For 15 point defects in crystals that contain oxygen, change in volume per atom and distance to the site's neighbours were calculated with r2SCAN using VASP. The results are given below.

```
crystal       crystal structure                                           defect  change in volume (%)  mean distance to neighbours (Å)
NaLaTi2O6                 I-42m                                         12.5% Nb                 1.252                           1.9741
Al2O3                      R-3c                       Fe-doped, cell of 40 atoms                 1.256                           2.0029
InO                      I4/mmm                                           25% Pb                 9.653                           2.3126
WO3                      P6/mmm                                         11.1% Nb                 1.043                           1.9604
Ba2ZrHfO6                P4/mmm                                          16.7% F                 1.986                           2.2138
Sr2HfRuO6                  I4/m                                          16.7% F                 2.890                           2.1881
MgZn3O4                  Pmc2_1                                          12.5% N                 0.892                           2.0021
ScAl2GaO6                 P-3m1                                         16.7% Cl                18.152                           2.7044
BaTaO3         cubic perovskite                                           25% Nb                 0.193                           2.0778
La2Zn2SbAsO2               P4mm                                           25% Ga                 1.440                           2.8281
Ti3NbO8                    Cmmm                       In-doped, cell of 24 atoms                 2.603                           2.1361
Mg2ZnO3                  I4/mmm  10% Li, +1.6% biaxial strain in the (001) plane                -0.706                           2.1849
ZnI2O6                     P2_1                                           25% Si                -6.785                           1.6203
PbO2                       Pa-3                       Sb-doped, cell of 24 atoms                -1.027                           2.0263
ZnO                    wurtzite                       Nb-doped, cell of 36 atoms                 1.964                           2.0626
```

In general, where the distance to the site's neighbours is larger, the change in volume per atom is larger too. Mg2ZnO3 with 10% Li and Fe-doped Al2O3 deviate from this tendency. Mg2ZnO3 with 10% Li has the larger distance to the site's neighbours of the two (2.1849 Å against 2.0029 Å), yet its change in volume per atom is smaller than that of Fe-doped Al2O3 (-0.706 % against 1.256 %). Another exception occurs for La2Zn2SbAsO2 with 25% Ga relative to Sr2HfRuO6 with 16.7% F. Distance to the site's neighbours: 2.8281 Å for La2Zn2SbAsO2 with 25% Ga, 2.1881 Å for Sr2HfRuO6 with 16.7% F, so the distance to the site's neighbours of La2Zn2SbAsO2 with 25% Ga is larger. Change in volume per atom: 1.440 % for La2Zn2SbAsO2 with 25% Ga, 2.890 % for Sr2HfRuO6 with 16.7% F, so the change in volume per atom of La2Zn2SbAsO2 with 25% Ga is smaller. The largest distance to the site's neighbours in the table belongs to La2Zn2SbAsO2 with 25% Ga (2.8281 Å), the smallest to ZnI2O6 with 25% Si (1.6203 Å).